**Table of crystals of three elements with density and Drude plasma energy**

19 crystals of three elements, each with its density and Drude plasma energy. The numbers come from my r2SCAN calculations in the unnamed plane-wave code.

```
crystal	density (g/cm³)	Drude plasma energy (eV)
TaW2Mo (P4/mmm)	16.46	6.8
AlCuPt2 (P3m1)	14.06	5.7
TiTaRu2 (P4/mmm)	11.90	4.5
CoPtSi (half-Heusler)	11.48	6.3
TaVGe (P4/nmm)	11.12	4.0
WSiGe (Fdd2)	11.08	3.4
Al2RhIr (P4/mmm)	10.90	4.5
Hf2TiN (Cmmm)	10.61	3.6
Al2NiPt (Heusler)	9.71	7.4
NbRuGe (P-6m2)	9.61	5.6
In4NiAu (P4/mmm)	9.21	7.1
In2Ni3Ag (P-6m2)	8.57	4.1
ScInCu2 (Heusler)	7.40	5.0
LaZrN2 (R-3m)	7.33	5.4
TiNb2C3 (P-3m1)	6.85	6.2
TiNbC (P3m1)	6.25	4.3
ZrNbSi (P3m1)	6.03	4.4
NbMoSi4 (C2/m)	5.96	4.0
TiAlC2 (R-3m)	4.13	5.7
```

The Drude plasma energy is highest for Al2NiPt, with 7.4 eV, and lowest for WSiGe, with 3.4 eV. In this table the Drude plasma energy does not follow the density in any clear way. The density hardly differs between Al2NiPt (9.71 g/cm³) and NbRuGe (9.61 g/cm³). The Drude plasma energy does: 7.4 eV against 5.6 eV.